The table lists maximum atomic spin moment and gap between filled and empty levels for 14 point defects in crystals that contain fluorine, calculated with PBEsol in the unnamed plane-wave code.

```
crystal,crystal structure,defect,max. spin moment of an atom (μB),gap between filled and empty levels (eV)
K2SiF6,Fm-3m,"F vacancy, cell of 35 atoms",0.090,1.402
HfNF,half-Heusler,"Y-doped, cell of 48 atoms",0.090,0.000
KSrCO3F,P-6m2,"P-doped, cell of 42 atoms",0.170,0.659
KHF2,I4/mcm,"S-doped, cell of 32 atoms",0.207,0.412
PbClF,Pmmn,"F interstitial, −2% biaxial strain in the (100) plane, cell of 25 atoms",0.316,0.200
Tl2SiF6,Fm-3m,"Tl vacancy, cell of 35 atoms",0.343,0.070
ZnF2,Pbcn,12.5% Cu,0.719,0.178
Na2AlNiF7,Imma,"Al vacancy, cell of 43 atoms",1.000,0.000
NiF2,P4_2/mnm,"F interstitial, cell of 25 atoms",1.769,0.184
CoF2,P4_2/mnm,"Cu-doped, −1.6% biaxial strain in the (001) plane, cell of 24 atoms",2.596,0.000
CrF3,R-3c,"Cr interstitial, cell of 33 atoms",3.086,0.000
MnNiF4,Cmmm,"F vacancy (next to 1 Mn and 2 Ni), cell of 23 atoms",3.999,0.466
CrF2,P2_1/c,"Mn-doped, −1.2% biaxial strain in the (100) plane, cell of 36 atoms",4.070,0.690
MnF2,P4_2/mnm,"F vacancy, cell of 23 atoms",4.137,0.221
```

In this table, gap between filled and empty levels and maximum atomic spin moment show no clear relation. For the 3 crystals that contain potassium, the mean maximum atomic spin moment comes to 0.156 μB. The remaining crystals give 2.011 μB.